### Mean nearest-neighbour distance and density computed for crystals that contain germanium

Table 1 gives calculated values of mean nearest-neighbour distance and density for 9 crystals that contain germanium. The calculations used vdW-DF-C09 and were run in SIESTA. The mean atomic mass is not a calculated result. It follows directly from the chemical formula.

```
crystal	structure	mean atomic mass (u)	mean nearest-neighbour distance (Å)	density (g/cm³)
Sr2Ca2GeSn	Pmn2_1	74.5	3.1664	3.894
Mg10GeBi	C2	43.7	3.0881	3.206
Ge5Se6S4	P-3m1	64.3	2.5314	5.066
Pt4Si3Ge	R3m	117.2	2.5109	12.682
Ge2Sn2Pb3C3	P3m1	104.0	2.4087	7.660
ZnCu2GeS4	I-42m	49.2	2.2855	4.369
MgZn3Ge2O8	R-3m	35.3	1.8931	5.608
SiGe3Sn2N8	Pm	42.5	1.8582	5.209
Si3Ge3N8	Pm	29.6	1.7749	4.232
```

Crystals with a higher mean atomic mass tend to have a larger mean nearest-neighbour distance. The trend does not hold for Ge2Sn2Pb3C3 relative to Mg10GeBi. The mean atomic mass is higher for Ge2Sn2Pb3C3 (104.0 u) than for Mg10GeBi (43.7 u). The mean nearest-neighbour distance of Ge2Sn2Pb3C3 (2.4087 Å) is nonetheless smaller than that of Mg10GeBi (3.0881 Å). Another exception involves Pt4Si3Ge and Sr2Ca2GeSn. Here Pt4Si3Ge has a higher mean atomic mass, 117.2 u versus 74.5 u. Its mean nearest-neighbour distance of 2.5109 Å is still smaller than the 3.1664 Å of Sr2Ca2GeSn. Sr2Ca2GeSn shows the largest mean nearest-neighbour distance in the table, with 3.1664 Å. Si3Ge3N8 lies at the other end, with 1.7749 Å.